I ran HSE06+D3(BJ) calculations in VASP 6.6.1 for 9 crystals that contain aluminium, and the table collects the resulting band gaps. The structures themselves come from an earlier relaxation with PBE. Unlike the other values, the mean atomic mass comes straight from the chemical formula.

| crystal | structure | mean atomic mass (u) | band gap (eV) |
|---|---|---|---|
| AlGa2In9As12 | Cm | 87.45 | 0.31 |
| AlSb3As4 | Pmm2 | 86.49 | 0.00 |
| AlInSbAs | Pmm2 | 84.62 | 0.66 |
| Al5Sb3As2 | I-4m2 | 65.00 | 1.80 |
| Al4Sb2AsP | Pm | 57.17 | 1.37 |
| Al3Ga2As3P2 | Imm2 | 50.71 | 2.01 |
| LaAlO3 | R-3c | 42.78 | 5.55 |
| Al2Ga2P3N | Pm | 37.54 | 1.84 |
| Al2O3 | C2/m | 20.39 | 6.17 |

Of all the crystals in the table, Al2O3 has the largest band gap, 6.17 eV. The smallest band gap, 0.00 eV, belongs to AlSb3As4. The band gap and the mean atomic mass largely move against each other: the larger the one, the lower the other, as a rule. The tendency does not hold for AlGa2In9As12 compared with AlSb3As4. Although the band gap of AlGa2In9As12 is larger (0.31 eV against 0.00 eV), its mean atomic mass, 87.45 u, is higher than the 86.49 u of AlSb3As4. If I separate the 6 crystals that contain arsenic from the others, their mean band gap comes to 1.02 eV, compared with 4.52 eV.